The maximum atomic spin moment and maximum gap near the Fermi level of 9 point defects in crystals that contain oxygen are given below. Each value is a calculated result. The calculations used PBE in CP2K. The crystal structures were relaxed beforehand with LDA.

\begin{tabular}{lrrrr}
\hline
crystal & crystal structure & defect & max. spin moment of an atom (μB) & max. gap near the Fermi level (eV) \\
\hline
Al2O3 & R-3 & Al vacancy (site 2 of 3), cell of 39 atoms & 0.34 & 5.81 \\
NaLiNb2O6 & R3 & Na-on-Nb antisite (site 2 of 2), cell of 40 atoms & 0.78 & 2.09 \\
AlGa2InO6 & R3 & In vacancy, cell of 39 atoms & 0.51 & 2.84 \\
Cs2RbTaO8 & I-42m & As-doped, cell of 24 atoms & 0.84 & 1.65 \\
Li2Si2O5 & Ccc2 & N-doped, cell of 36 atoms & 0.80 & 3.85 \\
LaYTa2O8 & C2 & Y-on-Ta antisite (site 2 of 2), cell of 24 atoms & 0.54 & 3.59 \\
Mg3ZnO4 & R-3m & Mg vacancy (site 1 of 2), cell of 31 atoms & 0.01 & 3.67 \\
NaCNO & R3m & Hg-doped, cell of 32 atoms & 0.69 & 2.08 \\
HfMnO3 & R3c & Cu interstitial, cell of 41 atoms & 4.63 & 0.63 \\
\hline
\end{tabular}

Crystals with a larger maximum atomic spin moment mostly have a smaller maximum gap near the Fermi level. This is a tendency, not a strict rule. Compare N-doped Li2Si2O5 with the In vacancy in AlGa2InO6. The maximum atomic spin moment is larger for N-doped Li2Si2O5, at 0.80 μB against 0.51 μB. The maximum gap near the Fermi level of N-doped Li2Si2O5, 3.85 eV, is nevertheless larger than that of the In vacancy in AlGa2InO6, 2.84 eV. The Al vacancy in Al2O3 has the largest maximum gap near the Fermi level in the table, at 5.81 eV. The Cu interstitial in HfMnO3 has the smallest, at 0.63 eV.